Density of states near the Fermi level and lattice parameter a for crystals of the CsCl type

For 10 crystals of the CsCl type, the density of states near the Fermi level and lattice parameter a were calculated in Quantum ESPRESSO 7.5 at the RPBE level and are listed in the table.

```
crystal	DOS within 0.2 eV of the Fermi level (states/eV per atom)	a (Å)
CoRu	1.96	2.95
NbRu	1.66	3.19
FeRh	1.02	3.04
MnCo	0.97	2.88
GaRu	0.94	3.05
AlRu	0.83	3.02
MgRh	0.64	3.16
FeCo	0.62	2.87
InRh	0.60	3.27
AlRh	0.29	3.01
```

We see no clear link between the lattice parameter a and the density of states near the Fermi level among these crystals. Among the 3 crystals that contain cobalt, the lattice parameter a averages 2.90 Å. The other crystals average 3.11 Å. The lattice parameter a is largest for InRh and smallest for FeCo, with values of 3.27 Å and 2.87 Å.